This table collects calculated distance to the site's neighbours and substitution energy for 12 point defects in crystals that contain nitrogen. The calculations used SevenNet-l3i5 and were carried out in SevenNet.

```
crystal      crystal structure                                                             defect  mean distance to neighbours (Å)  substitution energy (eV)
Si5GeN8                     Pm                                          C-doped, cell of 28 atoms                           1.7872                     3.526
Si2N2O                  Cmc2_1                                          F-doped, cell of 30 atoms                           1.8405                     1.921
Si2GeN4                   Imma                                          C-doped, cell of 28 atoms                           1.8962                     2.810
Si3N4                     P31c                                         Sb-doped, cell of 28 atoms                           2.0012                     5.668
SiGe4SnN8                  I-4                                         In-doped, cell of 28 atoms                           2.1263                     1.876
ZrHfTiN3                  P3m1  V-doped, +3% biaxial strain in the (0001) plane, cell of 24 atoms                           2.1584                     1.740
NbN                  NiAs type                                          C-doped, cell of 36 atoms                           2.2064                     1.021
HfNbCN                     R3m                                         Ta-doped, cell of 28 atoms                           2.2340                    -0.168
Sc3InN4                   R-3m                                          C-doped, cell of 32 atoms                           2.2870                     2.407
Nb2CN                     Amm2                                          P-doped, cell of 24 atoms                           2.4454                     0.200
ScGaN2                    R-3m                                          S-doped, cell of 28 atoms                           2.4536                     0.828
Sc3Ta3Al2N2               Amm2                                         In-doped, cell of 30 atoms                           3.0527                     0.246
```

There is an inverse tendency: where the distance to the site's neighbours is larger, the substitution energy is usually lower. C-doped Sc3InN4 is an exception to this: its distance to the site's neighbours is larger than that of V-doped ZrHfTiN3 (2.2870 Å against 2.1584 Å), yet its substitution energy is higher (2.407 eV against 1.740 eV).

Likewise, S-doped ScGaN2 has a larger distance to the site's neighbours than Ta-doped HfNbCN (2.4536 Å and 2.2340 Å), while its substitution energy of 0.828 eV is higher than the -0.168 eV found for Ta-doped HfNbCN. Crystals that contain scandium, 3 in total, average 2.5978 Å in distance to the site's neighbours, compared with 2.0773 Å for the remaining ones. Only neutral defects are considered, and atoms are exchanged with the pure elements in the energies given.